# On the distance to the site's neighbours and change in volume per atom of point defects in crystals that contain oxygen

MACE-MPA-0+D3(BJ) calculations in MACE 0.3.16 give the distance to the site's neighbours and change in volume per atom shown below for 8 point defects in crystals that contain oxygen.

\begin{tabular}{lrrrr}
\hline
crystal & crystal structure & defect & mean distance to neighbours (Å) & change in volume (\%) \\
\hline
MgZn4O5 & R3m & 25\% Al & 1.8665 & -0.44 \\
MnO2 & P4\_2nm & Fe-doped, cell of 36 atoms & 1.9306 & 0.57 \\
Ta3NbO10 & Cm & 10\% N & 2.0143 & 0.40 \\
HgO & Pnma & Au-doped, cell of 32 atoms & 2.0318 & -1.65 \\
SnO2 & P4\_2/mnm & H-doped, cell of 24 atoms & 2.0767 & 1.01 \\
ZrO2 & Pnma & 6.25\% N & 2.1214 & 1.12 \\
InHO2 & Pmn2\_1 & Zr-doped, cell of 32 atoms & 2.1524 & 1.16 \\
SrZrO3 & Pnma & 8.33\% P & 2.4605 & 6.02 \\
\hline
\end{tabular}

Broadly, a crystal with a larger distance to the site's neighbours also has a larger change in volume per atom. An exception: Au-doped HgO has the larger distance to the site's neighbours (2.0318 Å against 1.9306 Å for Fe-doped MnO2) but a smaller change in volume per atom (-1.65 % against 0.57 %).